# Lattice parameter b, band gap, lattice parameter c and volume per atom for a set of crystals of space group P1 that contain sulfur

This table gives calculated values of the lattice parameter b, band gap, lattice parameter c and volume per atom for 9 crystals of space group P1 that contain sulfur. The calculations used PBE as implemented in SIESTA 5.4.2.

```
crystal          b (Å)  band gap (eV)   c (Å)  volume per atom (Å³)
ZrVTeS7         5.8147          0.000  6.3911                  20.3
AlGaIn2SeS5     6.4965          0.330  6.9098                  21.5
AlGaIn2Se3S3    6.6134          0.000  7.0369                  22.8
Zn3Cd2HgS6      6.9987          1.298  7.0037                  23.4
AlGaIn2Se4S2    6.6782          0.000  7.0980                  23.4
Zn3CdHg2S6      7.0058          1.040  7.0129                  23.5
MgZn2HgSe2S2    8.2598          1.104  8.2599                  24.8
Mg3Zn3Hg2Se4S4  8.2976          1.222  8.3049                  25.2
Mg5ZnHg2Se4S4   8.3705          1.499  8.3725                  26.0
```

On the whole, the band gap and the lattice parameter b rise together: where the band gap is larger, the lattice parameter b is mostly larger too. One counterexample is AlGaIn2SeS5, whose band gap of 0.330 eV is larger than that of AlGaIn2Se4S2 (0.000 eV), although its lattice parameter b, 6.4965 Å, is smaller than the 6.6782 Å of AlGaIn2Se4S2. Likewise, the lattice parameter b of Zn3Cd2HgS6 is smaller than that of MgZn2HgSe2S2 (6.9987 Å and 8.2598 Å), even though Zn3Cd2HgS6 has a larger band gap (1.298 eV and 1.104 eV).